Here are effective electron mass, minimum direct gap and mean nearest-neighbour distance for 10 crystals of space group Fmm2. All values come from r2SCAN calculations run in VASP 6.6.1.

```
crystal,electron mass (mₑ),minimum direct gap (eV),mean nearest-neighbour distance (Å)
Si3GeO8,0.619,5.53,1.613
HfSi3O8,0.669,5.46,1.635
ZrSi3O8,0.741,5.44,1.638
Ba3Ti2O7,1.016,2.70,2.139
Cs2Pb2Br5Cl,0.250,2.22,3.068
Mg2Pb2Te3Se,0.424,1.50,2.774
Mg2Hg2Te3Se,0.102,0.94,2.698
Cs2PtI3F3,0.293,0.94,2.503
Ga2In2Te3Se,0.199,0.72,2.857
ZnAg2GeSe2S2,0.108,0.42,2.368
```

- The mean nearest-neighbour distance of Cs2Pb2Br5Cl is largest in the table at 3.068 Å, while that of Si3GeO8 is smallest at 1.613 Å.
- Mean nearest-neighbour distance and minimum direct gap tend to move in opposite directions here: where the mean nearest-neighbour distance is larger, the minimum direct gap is mostly smaller.
- Not every pair follows it. For Cs2Pb2Br5Cl the mean nearest-neighbour distance is 3.068 Å and for ZnAg2GeSe2S2 it is 2.368 Å, but the minimum direct gap of Cs2Pb2Br5Cl (2.22 eV) is larger than that of ZnAg2GeSe2S2 (0.42 eV).